So what's in the table: 11 point defects in crystals that contain aluminium, with density of states near the Fermi level and change in volume per atom for each, worked out using PBEsol in VASP 6.6.1.

```
crystal   crystal structure                                             defect  DOS within 0.4 eV of the Fermi level (states/eV per atom)  change in volume (%)
CeAl2           cubic Laves                                             25% Zr                                                       1.53                  -3.7
Nb3Al                 Pm-3n                                           12.5% Mg                                                       1.26                   0.6
Al2Co             CdI2 type                                           5.56% Ga                                                       0.65                   0.0
Cr2AlB2                Cmmm                                              10% V                                                       0.61                   0.9
Ti4Al2CN              P-3m1                                           12.5% Ga                                                       0.42                  -0.2
AlNi              CsCl type                         Ge-doped, cell of 32 atoms                                                       0.41                   0.1
Al2CoAg              P4/mmm  6.25% Ge, −2.4% biaxial strain in the (001) plane                                                       0.40                   0.5
La3Al11                Immm                                           9.09% Zn                                                       0.32                  -0.9
AlCu3Ag4               Pmm2                                           12.5% Cd                                                       0.29                   1.2
TaAl3                I4/mmm                                           11.1% Zr                                                       0.21                   1.1
Hf2Al4C5               R-3m                          N-doped, cell of 33 atoms                                                       0.09                  -0.9
```

As far as this table goes, density of states near the Fermi level and change in volume per atom look unrelated. The range of density of states near the Fermi level runs from 0.09 states/eV per atom for N-doped Hf2Al4C5 up to 1.53 states/eV per atom for CeAl2 with 25% Zr.